**Calculated effective hole mass and mean nearest-neighbour distance for crystals of space group Imm2**

For 15 crystals of space group Imm2, the effective hole mass and mean nearest-neighbour distance given here were computed with r2SCAN, using the unnamed code.

| crystal | hole mass (mₑ) | mean nearest-neighbour distance (Å) |
|---|---|---|
| BaSrCa2Sb2O | 0.285 | 2.80 |
| Cd4HgTe4Se | 0.195 | 2.77 |
| ZnCdHgSe3 | 0.146 | 2.57 |
| AlGaInP3 | 0.263 | 2.40 |
| AlGa2SbAs2 | 0.139 | 2.50 |
| Al4GaP5 | 0.337 | 2.37 |
| Zn3Hg2Se5 | 0.166 | 2.50 |
| Al2Ga2InN5 | 0.580 | 1.95 |
| YSc3InN5 | 0.462 | 2.27 |
| Ga5AsP4 | 0.248 | 2.37 |
| Ga2In3P5 | 0.204 | 2.42 |
| SiGe2SnO8 | 1.408 | 1.85 |
| YScAl2O6 | 1.178 | 1.93 |
| Al5Sb2As3 | 0.314 | 2.50 |
| GaIn4As2P3 | 0.125 | 2.54 |

The largest mean nearest-neighbour distance in the set belongs to BaSrCa2Sb2O (2.80 Å), and the smallest belongs to SiGe2SnO8 (1.85 Å). As a rule, though with exceptions, a crystal whose effective hole mass is larger has a smaller mean nearest-neighbour distance. Compare BaSrCa2Sb2O with AlGa2SbAs2. The former has the larger effective hole mass, 0.285 mₑ against 0.139 mₑ, but its mean nearest-neighbour distance is larger, 2.80 Å against 2.50 Å.